**Table of maximum shift of a host atom and defect formation energy, point defects in crystals that contain silicon**

Here are maximum shift of a host atom and defect formation energy of 13 point defects in crystals that contain silicon. Every number comes from a PBEsol calculation in GPAW 26.7.0.

| crystal | crystal structure | defect | max. shift of a host atom (Å) | defect formation energy (eV) |
|---|---|---|---|---|
| SiC | P3m1 | C interstitial, cell of 41 atoms | 0.644 | 7.05 |
| TiSi2GeO8 | Immm | O vacancy (next to 2 Si and 1 Ti), cell of 35 atoms | 0.191 | 5.90 |
| Si15Ge | Amm2 | Si vacancy (site 4 of 8), cell of 31 atoms | 0.258 | 3.34 |
| SiGe5 | Imm2 | Ge interstitial, +1% biaxial strain in the (001) plane, cell of 31 atoms | 0.183 | 3.17 |
| SiGe | Imm2 | Ge vacancy (site 2 of 5), cell of 29 atoms | 2.227 | 2.85 |
| Si5Ge6Sn | Cm | Si vacancy (site 4 of 5), cell of 35 atoms | 0.323 | 2.47 |
| LaAlSi | I4_1md | La-on-Al antisite, cell of 30 atoms | 0.257 | 2.45 |
| ZrCuSiP | P4/nmm | Si-on-Cu antisite, cell of 32 atoms | 0.114 | 2.24 |
| Si5Sn | P2_1/m | Si vacancy (site 3 of 5), cell of 23 atoms | 1.859 | 2.14 |
| Si2GeSn | P-4m2 | Si vacancy, +2% biaxial strain in the (001) plane, cell of 31 atoms | 0.376 | 1.97 |
| Ge2SiN4 | Cc | H interstitial, cell of 29 atoms | 0.119 | 1.89 |
| Si | diamond | Cu interstitial, cell of 33 atoms | 0.071 | 1.34 |
| Cs2SiAs2 | Ibam | Li interstitial, cell of 31 atoms | 0.497 | 0.79 |

The largest maximum shift of a host atom in the table belongs to the Ge vacancy in SiGe (2.227 Å), the smallest to the Cu interstitial in Si (0.071 Å). I see no consistent connection between defect formation energy and maximum shift of a host atom in these data. For the defects: neutral charge state, with the pure elements as the reservoir for exchanged atoms.